### A look at densities of states near the Fermi level in crystals that contain tellurium

Using GPAW and PBEsol, we calculated the densities of states near the Fermi level for 9 crystals that contain tellurium, and the table shows the results. These calculations start from structures that had already been relaxed with another method, rev-vdW-DF2. The mean atomic mass is simply worked out from the formula, not calculated like the other properties.

```
crystal             mean atomic mass (u)  DOS within 0.2 eV of the Fermi level (states/eV per atom)
NbTeS (P-6m2)                       84.2                                                       1.17
ReTeSe (P-6m2)                     130.9                                                       0.96
ReWTe4 (P-6m2)                     146.7                                                       0.59
NbMoTe4 (P-6m2)                    116.5                                                       0.57
NbWTeSe3 (P3m1)                    106.9                                                       0.50
Ga2Ge2Te5 (P-3m1)                  102.5                                                       0.37
TiMoTe4 (P-6m2)                    109.0                                                       0.35
ZrMoTe3Se (P3m1)                   108.2                                                       0.31
Cd2Sn2Te3Se (Pmm2)                 115.5                                                       0.20
```

NbTeS has the highest density of states near the Fermi level in the table, at 1.17 states/eV per atom, and Cd2Sn2Te3Se the lowest, at 0.20 states/eV per atom. Whatever the density of states near the Fermi level, the mean atomic mass seems to go its own way in this table. Among the 3 crystals that contain niobium, the mean density of states near the Fermi level is 0.75 states/eV per atom. The remaining crystals average 0.46 states/eV per atom.